We look at 12 crystals of space group C2/m in this table. The columns hold the bulk modulus, Poisson's ratio, Debye temperature and maximum zone-centre phonon frequency without LO shift. Every value was calculated with UPET 0.3.1 using PET-MAD-S 1.6.

```
crystal    bulk modulus (GPa)  Poisson's ratio  elastic Debye temperature (K)  max. phonon at Γ, no LO shift (cm⁻¹)
W2SiGeO8                281.7            0.259                            677                                 848.9
Ti2Nb3N5                273.4            0.297                            645                                 588.2
ZrTa6C7                 251.9            0.256                            491                                 636.8
HfTa4C5                 248.3            0.257                            471                                 629.3
Zr5C2N3                 214.5            0.206                            675                                 553.8
Ag2Pt3                  150.7            0.377                            208                                 185.1
Hg3Os4Si3               135.4            0.361                            224                                 463.3
Ti2NbAl9                105.7            0.165                            640                                 348.9
Zn3CdF8                  93.7            0.345                            362                                 510.3
Cd2Bi2O7                 65.8            0.347                            237                                 719.7
Pb5SeS4                  54.5            0.293                            205                                 215.3
BaW2Se6                  45.9            0.298                            201                                 295.7
```

Start with the extremes. W2SiGeO8 has the highest maximum zone-centre phonon frequency without LO shift in the table, at 848.9 cm⁻¹. Ag2Pt3 has the lowest, at 185.1 cm⁻¹. The maximum zone-centre phonon frequency without LO shift and the Debye temperature tend to rise together in this table. A crystal with a higher maximum zone-centre phonon frequency without LO shift will most often have a higher Debye temperature. A few may break the pattern. The trend does not hold for every pair. Compare Cd2Bi2O7 with Zr5C2N3. The maximum zone-centre phonon frequency without LO shift of Cd2Bi2O7 is 719.7 cm⁻¹, that of Zr5C2N3 is 553.8 cm⁻¹. But the Debye temperature of Cd2Bi2O7 is lower, at 237 K against 675 K.